This table contains 11 crystals that contain carbon. Their density, volume per atom and formation energy were computed with revPBE in GPAW.

| crystal | structure | density (g/cm³) | volume per atom (Å³) | formation energy (eV/atom) |
|---|---|---|---|---|
| TiTaC2 | P4/mmm | 9.7 | 10.873 | -0.827 |
| TaNbC2 | P4/mmm | 10.9 | 11.336 | -0.645 |
| VGaC2 | P3m1 | 4.7 | 12.773 | 0.456 |
| Ta2VWC2 | P3m1 | 13.1 | 13.065 | -0.471 |
| Ta8C5 | R-3m | 14.4 | 13.374 | -0.602 |
| Si3GeC2 | I-4m2 | 3.7 | 13.661 | 0.203 |
| TaGaC2 | P3m1 | 8.0 | 14.214 | 0.327 |
| ScAuC | P6_3mc | 8.9 | 15.727 | 0.077 |
| Si2GeC | R3m | 3.7 | 15.732 | 0.381 |
| Si2Ge2PbC | P3m1 | 5.4 | 21.451 | 0.389 |
| Y3GaC | Pm-3m | 5.0 | 23.323 | -0.536 |

Crystals that contain tantalum, 5 in number, average 11.2 g/cm³ in density, while the remaining crystals average 5.2 g/cm³. In most cases, the density is lower where the formation energy is higher. An exception is formed by Si2Ge2PbC and Si3GeC2: Si2Ge2PbC has the higher formation energy (0.389 eV/atom against 0.203 eV/atom), yet its density is higher (5.4 g/cm³ against 3.7 g/cm³).